For 15 germanium-doped crystals that contain nitrogen, maximum gap near the Fermi level and distance to the site's neighbours were calculated with r2SCAN using VASP. The results are given below.

```
crystal,crystal structure,defect,max. gap near the Fermi level (eV),mean distance to neighbours (Å)
InN,zinc blende,"Ge-doped, cell of 32 atoms",0.2,2.499
AlIn2N3,P3m1,"Ge-doped, cell of 36 atoms",0.2,1.988
Ga3PN2,R3,"Ge-doped, cell of 24 atoms",0.2,2.199
B2PN,R3m,"Ge-doped, cell of 28 atoms",0.3,1.958
Sn3N4,P6_3/m,"Ge-doped, cell of 28 atoms",0.3,2.393
Hf3N4,I-43d,"Ge-doped, cell of 28 atoms",0.6,2.549
Mg3BN3,P6_3/mmc,"Ge-doped, cell of 42 atoms",0.7,1.888
AlBPN,P3m1,"Ge-doped, cell of 36 atoms",1.5,1.945
Mg2InSbN4,Pmn2_1,"Ge-doped, cell of 32 atoms",1.5,1.877
Al2InN3,Cm,"Ge-doped, cell of 36 atoms",2.2,1.911
Hf3Si3N8,C2,"Ge-doped, cell of 28 atoms",2.2,1.941
GaAlN2,P3m1,"Ge-doped, cell of 32 atoms",2.7,1.967
SiC2N4,Pn-3m,"Ge-doped, cell of 56 atoms",3.1,1.622
P3N5,Imm2,"Ge-doped, cell of 32 atoms",3.2,1.791
Si2N2O,Cmc2_1,"Ge-doped, cell of 30 atoms",5.3,1.800
```

Ge-doped Hf3N4 has the largest distance to the site's neighbours, at 2.549 Å. Ge-doped SiC2N4 has the smallest, at 1.622 Å. Maximum gap near the Fermi level and distance to the site's neighbours tend to move in opposite directions here. Crystals with a larger maximum gap near the Fermi level mostly show a smaller distance to the site's neighbours. Ge-doped GaAlN2 and Ge-doped Mg3BN3 do not follow this tendency. Ge-doped GaAlN2 has the larger maximum gap near the Fermi level (2.7 eV against 0.7 eV), but its distance to the site's neighbours is larger (1.967 Å against 1.888 Å). Separating the 3 crystals that contain silicon from the others gives mean distances to the site's neighbours of 1.788 Å and 2.080 Å, respectively.